Computed minimum direct gap and density for crystals of space group P2_1/m

In VASP, with PBEsol, the minimum direct gap and density were calculated for 11 crystals of space group P2_1/m, and the table reports the results. Mean atomic masses in the table follow directly from the formulas and are not results of the calculations.

\begin{tabular}{lrrr}
\hline
crystal & mean atomic mass (u) & minimum direct gap (eV) & density (g/cm³) \\
\hline
Si3Ge & 39 & 0.2 & 3.16 \\
Ag3SiP7 & 52 & 0.4 & 4.72 \\
SiGe & 50 & 0.5 & 3.89 \\
MgCd3S4 & 61 & 0.7 & 5.30 \\
Na2NiO2 & 27 & 1.0 & 3.77 \\
Rb2AgSbO4 & 58 & 1.0 & 4.67 \\
Bi4SeS5 & 108 & 1.1 & 7.21 \\
SrSnO2 & 60 & 1.9 & 4.87 \\
PbSeO3 & 67 & 2.8 & 7.10 \\
PbSO3 & 57 & 3.3 & 6.60 \\
LuTa3O9 & 66 & 3.5 & 9.09 \\
\hline
\end{tabular}

In general, a larger minimum direct gap goes with a higher density in this table. An exception is Na2NiO2 against Ag3SiP7: Na2NiO2 has the larger minimum direct gap of the two (1.0 eV against 0.4 eV), yet its density of 3.77 g/cm³ is lower than that of Ag3SiP7 (4.72 g/cm³). Of the entries, 6 contain oxygen, and their mean minimum direct gap is 2.2 eV, compared with 0.6 eV for the remaining crystals.